Crystals of space group I-42d: band gap and Grüneisen parameter

Using VASP 6.6.1 with PBEsol, we calculated the band gap and Grüneisen parameter of 15 crystals of space group I-42d. Here are the numbers. The band gaps from PBEsol are generally on the small side compared with measurements.

| crystal | band gap (eV) | Grüneisen parameter at 300 K |
|---|---|---|
| InCuSe2 | 0.0 | 0.76 |
| TiAlN2 | 0.0 | 0.83 |
| ZnSnAs2 | 0.0 | 0.66 |
| Ga2BiP | 0.0 | 0.67 |
| GaAgTe2 | 0.3 | 0.73 |
| InAgS2 | 0.3 | 0.35 |
| GaCuTe2 | 0.3 | 0.93 |
| MgSnAs2 | 0.5 | 0.36 |
| BeSnP2 | 0.8 | 0.60 |
| ZnSiAs2 | 1.0 | 0.71 |
| CuBTe2 | 1.0 | 1.09 |
| AlAgTe2 | 1.1 | 0.63 |
| GaAlAs2 | 1.2 | 0.58 |
| CuBS2 | 1.6 | 1.15 |
| LiAlTe2 | 2.2 | 0.62 |

The Grüneisen parameter does not follow the band gap in any obvious way here. The mean band gap is 1.1 eV for the group of 4 crystals that contain aluminium, against 0.5 eV outside that group.